Calculations with PET-OMat-S in UPET gave the volume per atom and Poisson's ratio shown here. The table contains 13 crystals of space group Cm.

| crystal | volume per atom (Å³) | Poisson's ratio |
|---|---|---|
| MnCdS2 | 24.0 | 0.372 |
| Si5Ge7 | 22.2 | 0.206 |
| Hf4TeSe2S5 | 25.1 | 0.247 |
| Sc4GaInN6 | 13.5 | 0.311 |
| SrCaLiPt | 30.3 | 0.252 |
| Ni3Sn2Sb2 | 18.5 | 0.316 |
| Nb4C4N | 12.2 | 0.233 |
| Li4SiGeTe6 | 30.8 | 0.291 |
| Ga2In2Te5S | 34.1 | 0.220 |
| Sc2Al2GaInN6 | 12.9 | 0.304 |
| Al6Pt6W | 16.3 | 0.326 |
| MgCd3HgSe5 | 29.5 | 0.345 |
| W3Mo2N5 | 10.3 | 0.334 |

- Ga2In2Te5S has the largest volume per atom, with 34.1 Å³. W3Mo2N5 has the smallest, with 10.3 Å³.
- No clear link between the volume per atom and the Poisson's ratio appears in these data.
- A mean volume per atom of 12.2 Å³ holds for the 4 crystals that contain nitrogen. The remaining crystals give a mean of 25.6 Å³.